We worked through 7 crystals of space group P1 that contain selenium in SevenNet 0.13.0, computing the density, formation energy, lattice parameter b and lattice parameter a of each with SevenNet-l3i5+D3(BJ), and the results went into the table below.

| crystal | density (g/cm³) | formation energy (eV/atom) | b (Å) | a (Å) |
|---|---|---|---|---|
| Bi4Sb4Te10SeS | 7.1 | −0.214 | 8.55 | 8.509 |
| Ge3SnSe4S4 | 4.2 | −0.317 | 6.27 | 6.243 |
| GeSnSe2S2 | 4.3 | −0.325 | 6.29 | 6.225 |
| ZnCu2SnSeS3 | 5.0 | −0.482 | 6.69 | 6.682 |
| Mo3Se2S4 | 5.8 | −0.896 | 5.54 | 5.541 |
| HfTi3Se8 | 6.5 | −1.013 | 6.04 | 6.272 |
| Hf3TiSe8 | 7.8 | −1.143 | 6.13 | 6.341 |

As a tendency rather than a strict rule, the crystals with the larger lattice parameters b also had the larger lattice parameters a. One exception was GeSnSe2S2 against HfTi3Se8. GeSnSe2S2 had the larger lattice parameter b (6.29 Å against 6.04 Å), yet its lattice parameter a was smaller, 6.225 Å against 6.272 Å. Bi4Sb4Te10SeS stood out with the largest lattice parameter a of the set, 8.509 Å, and Mo3Se2S4 with the smallest lattice parameter a, 5.541 Å.